### Table of mean nearest-neighbour distances for crystals of three elements

We use MACE 0.3.16 to calculate, with MACE-MPA-0, the mean nearest-neighbour distances of 10 crystals of three elements. The table collects the results. The column of mean atomic mass needs no calculation. We read it off the formula.

```
crystal            mean nearest-neighbour distance (Å)  mean atomic mass (u)
Pt4Si3Ge (R3m)                                  2.4865                117.15
TaWN2 (Amm2)                                    2.1799                 98.20
TaFeP (Pnma)                                    2.3495                 89.26
LaAlGe (I4_1md)                                 2.7606                 79.51
Zn2GaNi3 (P4/mmm)                               2.5078                 62.76
GaIn5N6 (Pmm2)                                  2.1120                 60.66
VIn3O6 (R3)                                     2.0967                 49.14
Cr3SiP (P-42_1m)                                2.2471                 43.01
CaCu2O4 (I4_1/a)                                1.9402                 33.02
Mg3Zn5O8 (Amm2)                                 1.9685                 32.99
```

On the whole, the crystals with the larger mean nearest-neighbour distance also have the higher mean atomic mass. Zn2GaNi3 and TaWN2 break the tendency. The mean nearest-neighbour distance is larger for Zn2GaNi3 (2.5078 Å, against 2.1799 Å), while the mean atomic mass is lower for Zn2GaNi3 (62.76 u, against 98.20 u). We find the largest mean nearest-neighbour distance for LaAlGe, at 2.7606 Å, and the smallest mean nearest-neighbour distance for CaCu2O4, at 1.9402 Å. Pt4Si3Ge and Zn2GaNi3 have nearly the same mean nearest-neighbour distance, 2.4865 Å and 2.5078 Å, yet their mean atomic mass differs clearly: 117.15 u against 62.76 u.